**Computed outward shift of the neighbours and density of states near the Fermi level of point defects in crystals that contain oxygen**

Listed are 11 point defects in crystals that contain oxygen with their outward shift of the neighbours and density of states near the Fermi level, as calculated in the unnamed plane-wave code with PBEsol.

```
crystal,crystal structure,defect,mean outward shift of neighbours (Å),DOS within 0.4 eV of the Fermi level (states/eV per atom)
LiNiP2O7,C2,"P vacancy, cell of 32 atoms",-0.164,0.23
InCu3O2,R-3m,"In vacancy, cell of 23 atoms",-0.108,0.17
SrCuO2,Cmcm,"O vacancy (6-fold site), cell of 31 atoms",-0.085,0.22
VClO,–,"O vacancy, sheet, cell of 23 atoms",-0.060,0.79
V2O3,R-3c,"O vacancy, cell of 39 atoms",-0.046,0.56
LaInO,P4/nmm,"In-on-La antisite, cell of 24 atoms",-0.033,0.39
IrBiO4,C2/c,"Bi vacancy, cell of 35 atoms",-0.019,0.63
Sc6In2O,Fm-3m,"O vacancy, cell of 35 atoms",0.013,1.04
NaTiO2,R3m,"Na vacancy, cell of 27 atoms",0.061,0.45
CaCuO2,P4/mmm,"Ca vacancy, cell of 31 atoms",0.137,0.32
BaSrTa2O6,P4/mmm,"Ta vacancy, cell of 29 atoms",0.143,0.11
```

At the top of the range in density of states near the Fermi level stood the O vacancy in Sc6In2O with 1.04 states/eV per atom, and at the bottom the Ta vacancy in BaSrTa2O6 with 0.11 states/eV per atom. No clear relation between density of states near the Fermi level and outward shift of the neighbours was found in this table. Of the crystals listed, 3 contain copper. Their mean density of states near the Fermi level was 0.24 states/eV per atom, that of the others 0.53 states/eV per atom.